Below you will find 7 crystals that contain aluminium, together with their volume per atom, minimum optical phonon frequency and maximum zone-centre phonon frequency without LO shift. These numbers were calculated using UPET 0.3.1 and PET-OMat-S.

| crystal | volume per atom (Å³) | min. optical phonon at Γ (cm⁻¹) | max. phonon at Γ, no LO shift (cm⁻¹) |
|---|---|---|---|
| AlGa2Sb2N (Imm2) | 22.3 | 23.94 | 726.95 |
| CeAlSn (I4_1md) | 25.9 | -42.56 | 329.53 |
| V4AlPd2Bi (Cm) | 15.7 | 78.09 | 302.48 |
| Al3CoRu2 (Pmmm) | 13.0 | 80.21 | 378.49 |
| Al4CoNi2Ru (Pmmm) | 12.3 | 153.88 | 422.29 |
| Al4CoNi3 (P4/mmm) | 11.9 | 133.79 | 365.39 |
| Al4Ni3Pt (Pm) | 13.0 | 101.58 | 376.10 |

The minimum optical phonon frequency and the volume per atom tend to move in opposite directions in this table, although not without exception. Compare Al4CoNi2Ru with Al4CoNi3. Although Al4CoNi2Ru has the higher minimum optical phonon frequency of the two (153.88 cm⁻¹ and 133.79 cm⁻¹), its volume per atom of 12.3 Å³ is larger than the 11.9 Å³ of Al4CoNi3. The minimum optical phonon frequency ranges from -42.56 cm⁻¹ for CeAlSn up to 153.88 cm⁻¹ for Al4CoNi2Ru. Averaged over the 3 crystals that contain nickel, the minimum optical phonon frequency is 129.75 cm⁻¹, compared with 34.92 cm⁻¹ for the remaining crystals. If you spot a negative frequency among the phonons below, do not treat it as an ordinary number. It marks an imaginary frequency, which shows that this arrangement of atoms is not stable.